## Calculated bulk modulus, density and lattice parameter a of crystals of space group P6_3mc

For 12 crystals of space group P6_3mc, the table lists bulk modulus, density and lattice parameter a. These are calculated values, obtained with rVV10 in the unnamed plane-wave code.

```
crystal,bulk modulus (GPa),density (g/cm³),a (Å)
WTeSe,46.6,9.066,3.472
MoTeSe,45.6,7.040,3.477
ZnPbTe2,31.6,6.390,4.400
NiSe2,55.5,6.141,3.604
ZrTeSe,33.5,5.678,3.851
ZnPbS2,45.5,5.630,3.934
CdI2,20.4,5.547,4.311
GaInSe2,29.0,5.036,3.974
NiO2,80.3,5.001,2.843
In2SeS,29.2,4.855,4.027
GaInS2,32.5,4.155,3.789
NiS2,56.7,4.048,3.395
```

There is a general tendency for the bulk modulus to be lower where the lattice parameter a is larger. The trend breaks down for ZnPbTe2 and GaInSe2. Although ZnPbTe2 has the larger lattice parameter a of the two (4.400 Å and 3.974 Å), its bulk modulus is higher than that of GaInSe2 (31.6 GPa and 29.0 GPa). Down the group, the bulk modulus drops step by step: NiO2 80.3 GPa, NiS2 56.7 GPa, NiSe2 55.5 GPa.